This table covers 10 point defects in crystals that contain strontium. For each crystal it gives the distance to the site's neighbours and change in volume per atom. The values come from calculations with CHGNet 0.3.0, run in the chgnet package.

| crystal | crystal structure | defect | mean distance to neighbours (Å) | change in volume (%) |
|---|---|---|---|---|
| SrS | rock salt | N-doped, cell of 32 atoms | 2.7739 | −2.346 |
| SrGaSnH | P3m1 | P-doped, cell of 36 atoms | 2.4628 | −1.362 |
| BaSrTi2O6 | P4mm | Ni-doped, cell of 40 atoms | 2.0643 | 0.054 |
| SrRuP2O8 | C2/m | Ge-doped, cell of 36 atoms | 1.7755 | 1.079 |
| SrCu2O3 | Cmmm | 8.33% F | 2.1131 | 1.096 |
| K5Sr2Sb3 | I4/mmm | Ba-doped, cell of 30 atoms | 3.9313 | 1.339 |
| BaSrI2F2 | R-3m | Cs-doped, cell of 24 atoms | 3.6124 | 1.663 |
| SrPdAs | P6_3/mmc | Cd-doped, cell of 24 atoms | 2.6519 | 2.030 |
| Sr2TiMnO6 | Fm-3m | Sb-doped, cell of 40 atoms | 1.9823 | 2.844 |
| SrCo2P2 | I4/mmm | 25% Sb | 2.4869 | 7.409 |

The change in volume per atom does not follow the distance to the site's neighbours in any clear way here. P-doped SrGaSnH and SrCo2P2 with 25% Sb have nearly the same distance to the site's neighbours, 2.4628 Å and 2.4869 Å. Their change in volume per atom differs clearly, with −1.362 % against 7.409 %. Of the crystals in the table, 4 contain oxygen. For these, the distance to the site's neighbours averages 1.9838 Å. For the rest, it averages 2.9865 Å. Among these crystals, the distance to the site's neighbours is largest for Ba-doped K5Sr2Sb3 (3.9313 Å). It is smallest for Ge-doped SrRuP2O8 (1.7755 Å).